For this report I calculated the surface energy and mean nearest-neighbour distance of 9 films with (001) faces, using PBE in Quantum ESPRESSO, and the results are gathered in the table below.

| crystal | crystal structure | film | surface energy (J/m²) | mean nearest-neighbour distance (Å) |
|---|---|---|---|---|
| In(001) | bcc | 9.5 Å | 0.362 | 3.24 |
| PbTe(001) | rock salt | 13.1 Å | 0.141 | 3.09 |
| Ni2CuSn(001) | Cmcm | 6.5 Å | 1.153 | 2.57 |
| CoTe2(001) | Pnnm | 3.9 Å | 0.486 | 2.40 |
| ReP3(001) | Pnma | 7.8 Å | 1.905 | 2.30 |
| HfN(001) | rock salt | 6.8 Å | 1.426 | 2.21 |
| Ti2N(001) | I4_1/amd | 6.7 Å | 1.886 | 2.05 |
| ZnSn2O5(001) | Cmcm | 5.2 Å | 1.645 | 1.98 |
| FeB(001) | Pnma | 8.0 Å | 2.733 | 1.91 |

FeB(001) comes out with the highest surface energy in the table, 2.733 J/m², whilst PbTe(001) has the lowest surface energy, 0.141 J/m². The data suggest that the surface energy tends to decrease as the mean nearest-neighbour distance increases, even if not every crystal follows this. One exception concerns ReP3(001) and ZnSn2O5(001). The mean nearest-neighbour distance is larger for ReP3(001) (2.30 Å) than for ZnSn2O5(001) (1.98 Å), while the surface energy of ReP3(001), at 1.905 J/m², is higher than that of ZnSn2O5(001), at 1.645 J/m².